## Crystals that contain carbon: density of states near the Fermi level and formation energy

Listed below are 10 crystals that contain carbon together with their density of states near the Fermi level and formation energy. These values were obtained from calculations with AM05 performed in VASP 6.6.1. Unlike the other columns, the mean atomic mass was derived from the formula of each crystal rather than calculated.

| crystal | structure | mean atomic mass (u) | DOS within 0.2 eV of the Fermi level (states/eV per atom) | formation energy (eV/atom) |
|---|---|---|---|---|
| Si2Ge3C | P3m1 | 48 | 0.09 | 0.409 |
| Nb2AlC | P6_3/mmc | 56 | 0.40 | -0.549 |
| NbSiC2 | P6_3mc | 36 | 0.41 | 0.156 |
| NiC | rock salt | 35 | 0.65 | 1.037 |
| Nb2PC | P6_3/mmc | 57 | 0.32 | -0.832 |
| GeSnPbC | Pmm2 | 103 | 0.35 | 0.827 |
| HfV2C3 | P-3m1 | 53 | 0.38 | -0.584 |
| Li2YB2C | I4/mmm | 23 | 0.31 | -0.128 |
| CaHfNi2C2 | P-4m2 | 60 | 0.49 | -0.275 |
| Ge2SnC | R3m | 69 | 0.08 | 0.492 |

Ordering the crystals by density of states near the Fermi level did not bring their mean atomic mass into any evident pattern. Of the crystals in the table, NiC had the highest density of states near the Fermi level, at 0.65 states/eV per atom, and Ge2SnC the lowest, at 0.08 states/eV per atom.